For 8 crystals that contain oxygen, we calculated the maximum atomic spin moment and formation energy with revPBE as implemented in SIESTA 5.4.2.

\begin{tabular}{lrrr}
\hline
crystal & structure & max. spin moment of an atom (μB) & formation energy (eV/atom) \\
\hline
TiIrO3 & R3c & 0.557 & -1.54 \\
Ba2VSbO6 & Pm & 0.674 & -2.28 \\
Sr2VO4 & I4/mmm & 0.838 & -2.77 \\
SrCaRu2O6 & Imm2 & 1.278 & -1.76 \\
VWO4 & Cmmm & 1.752 & -2.13 \\
CaLu2CrO6 & R-3 & 1.954 & -2.77 \\
BaCo2SbAsO8 & R3 & 2.595 & -1.28 \\
VFeO3 & R32 & 3.615 & -1.73 \\
\hline
\end{tabular}

SrCaRu2O6 and VFeO3 match closely in formation energy (-1.76 eV/atom, -1.73 eV/atom) but not in maximum atomic spin moment (1.278 μB, 3.615 μB). We find no clear link between the formation energy and the maximum atomic spin moment in this set.